### Table of density of states near the Fermi level and Fermi velocity for crystals of space group P-3m1

This table lists the density of states near the Fermi level and Fermi velocity of 9 crystals of space group P-3m1, calculated with PW91 in SIESTA. All geometries were relaxed with PBEsol first, and the values here were calculated on those. The mean atomic mass isn't a calculated result. It follows directly from the formula.

```
crystal  DOS within 0.2 eV of the Fermi level (states/eV per atom)  mean Fermi velocity (×10⁵ m/s)  mean atomic mass (u)
CrMoN2                                                        0.65                           4.541                  44.0
ZrCrN2                                                        0.33                           3.603                  42.8
TiMoC2                                                        0.50                           3.109                  42.0
ZrTiN2                                                        0.42                           3.682                  41.8
MnPdTe2                                                       0.47                           6.036                 104.1
ZrMoN2                                                        0.31                           3.627                  53.8
ZrWN2                                                         0.28                           3.986                  75.8
VMoC2                                                         0.73                           3.110                  42.7
TaMoC2                                                        0.57                           3.896                  75.2
```

Crystals with a higher mean atomic mass tend to have a higher Fermi velocity as well. Compare ZrCrN2 with ZrTiN2. Although the mean atomic mass of ZrCrN2 is higher (42.8 u against 41.8 u), its Fermi velocity is lower, at 3.603 ×10⁵ m/s against 3.682 ×10⁵ m/s.